For this table we calculated the densities of states near the Fermi level of 13 crystals of space group P6/mmm, using r2SCAN as implemented in VASP 6.6.1. We started from structures that had been relaxed with PBE. No calculation was needed for the mean atomic mass, because it is set by the formula of each crystal.

| crystal | DOS within 0.2 eV of the Fermi level (states/eV per atom) | mean atomic mass (u) |
|---|---|---|
| LaRu3Pb2 | 0.9 | 142.75 |
| LaNi3Pb2 | 1.0 | 121.56 |
| LaPd5 | 0.8 | 111.83 |
| LaFe3Sn2 | 0.7 | 90.64 |
| GdCo5 | 1.3 | 75.32 |
| LaCo5 | 1.3 | 72.26 |
| CuGe | 0.4 | 68.09 |
| NiGe | 0.6 | 65.66 |
| ZrCo3P2 | 0.7 | 55.00 |
| LuAl5 | 0.5 | 51.65 |
| YCo3B2 | 0.5 | 47.89 |
| ScCo3P2 | 0.5 | 47.28 |
| SnC6 | 0.2 | 27.25 |

Looking at density of states near the Fermi level and mean atomic mass side by side, most crystals with a higher density of states near the Fermi level also show a higher mean atomic mass. The trend does not hold for LaCo5 and LaPd5. LaCo5 has a higher density of states near the Fermi level than LaPd5 (1.3 states/eV per atom and 0.8 states/eV per atom). Its mean atomic mass of 72.26 u is still lower than the 111.83 u of LaPd5. A further case is GdCo5 compared with LaRu3Pb2. Here GdCo5 has the higher density of states near the Fermi level, 1.3 states/eV per atom against 0.9 states/eV per atom, and still its mean atomic mass (75.32 u) is lower than that of LaRu3Pb2 (142.75 u). The 5 crystals that contain lanthanum have a mean density of states near the Fermi level of 0.9 states/eV per atom. The others average 0.6 states/eV per atom.